For 7 crystals that contain zinc, the density and volume per atom were calculated with PBEsol+D4, using VASP 6.6.1. The table collects the results. The mean atomic mass in the table follows from the formula alone and needs no calculation.

```
crystal,structure,mean atomic mass (u),density (g/cm³),volume per atom (Å³)
ZnO,Cmmm,41,6.00,11.26
ZnO,wurtzite,41,5.79,11.68
ZnS,zinc blende,49,4.27,18.93
ZnS,wurtzite,49,4.27,18.93
ZnS,P6_3mc,49,4.28,18.92
ZnCu,CsCl type,64,8.85,12.10
ZnSe,zinc blende,72,5.44,22.03
```

In general, the density is lower where the volume per atom is larger, though not in every case. Compare ZnSe with ZnS (zinc blende): a larger volume per atom for ZnSe (22.03 Å³ against 18.93 Å³) comes with a higher density (5.44 g/cm³ against 4.27 g/cm³). For ZnSe the volume per atom is larger than for ZnS (zinc blende), but the mean atomic mass is larger still, 72 u against 49 u. Density being mean atomic mass over volume per atom, ZnSe ends up the denser crystal.